# Computed volume per atom, band gap and density, crystals that contain phosphorus

The table gives volume per atom, band gap and density for 16 crystals that contain phosphorus, calculated with r2SCAN+rVV10 in VASP 6.6.1. Mean atomic mass is not a calculated result. It follows from the formula.

```json
[
  {"crystal": "Al2B4PN5 (P3m1)", "volume per atom (Å³)": 9.3, "band gap (eV)": 0.000, "mean atomic mass (u)": 16.52, "density (g/cm³)": 2.9},
  {"crystal": "InBPN (P-6m2)", "volume per atom (Å³)": 17.4, "band gap (eV)": 0.000, "mean atomic mass (u)": 42.65, "density (g/cm³)": 4.1},
  {"crystal": "TaNb3As2P2 (Cm)", "volume per atom (Å³)": 16.7, "band gap (eV)": 0.000, "mean atomic mass (u)": 83.93, "density (g/cm³)": 8.3},
  {"crystal": "AlB3P2N2 (Pmm2)", "volume per atom (Å³)": 13.2, "band gap (eV)": 0.000, "mean atomic mass (u)": 18.67, "density (g/cm³)": 2.4},
  {"crystal": "Al2PN (P3m1)", "volume per atom (Å³)": 14.9, "band gap (eV)": 0.176, "mean atomic mass (u)": 24.74, "density (g/cm³)": 2.8},
  {"crystal": "AlGa5PN5 (Cm)", "volume per atom (Å³)": 12.5, "band gap (eV)": 0.198, "mean atomic mass (u)": 39.72, "density (g/cm³)": 5.3},
  {"crystal": "Ga2InSbP2 (Imm2)", "volume per atom (Å³)": 24.3, "band gap (eV)": 0.410, "mean atomic mass (u)": 73.00, "density (g/cm³)": 5.0},
  {"crystal": "GaIn4As3P2 (Imm2)", "volume per atom (Å³)": 25.9, "band gap (eV)": 0.518, "mean atomic mass (u)": 81.57, "density (g/cm³)": 5.2},
  {"crystal": "AlGa2B3P3N3 (P-62m)", "volume per atom (Å³)": 15.1, "band gap (eV)": 0.535, "mean atomic mass (u)": 27.82, "density (g/cm³)": 3.1},
  {"crystal": "AlGaSbP (Pmm2)", "volume per atom (Å³)": 24.3, "band gap (eV)": 0.547, "mean atomic mass (u)": 62.36, "density (g/cm³)": 4.3},
  {"crystal": "Al3SbAsP (P3m1)", "volume per atom (Å³)": 24.0, "band gap (eV)": 0.712, "mean atomic mass (u)": 51.43, "density (g/cm³)": 3.6},
  {"crystal": "B2PN (Cmm2)", "volume per atom (Å³)": 12.9, "band gap (eV)": 0.953, "mean atomic mass (u)": 16.65, "density (g/cm³)": 2.1},
  {"crystal": "K4CdP2 (R-3m)", "volume per atom (Å³)": 35.4, "band gap (eV)": 1.136, "mean atomic mass (u)": 47.25, "density (g/cm³)": 2.2},
  {"crystal": "BeSnP2 (I-42d)", "volume per atom (Å³)": 19.8, "band gap (eV)": 1.176, "mean atomic mass (u)": 47.42, "density (g/cm³)": 4.0},
  {"crystal": "Al2In2AsP3 (Pm)", "volume per atom (Å³)": 23.4, "band gap (eV)": 1.281, "mean atomic mass (u)": 56.43, "density (g/cm³)": 4.0},
  {"crystal": "Al2GaAsP2 (P3m1)", "volume per atom (Å³)": 21.1, "band gap (eV)": 1.667, "mean atomic mass (u)": 43.43, "density (g/cm³)": 3.4}
]
```

Crystals with a larger volume per atom mostly have a higher mean atomic mass as well. K4CdP2 goes against this. Its volume per atom is larger than that of TaNb3As2P2 (35.4 Å³ against 16.7 Å³), yet its mean atomic mass is lower (47.25 u against 83.93 u).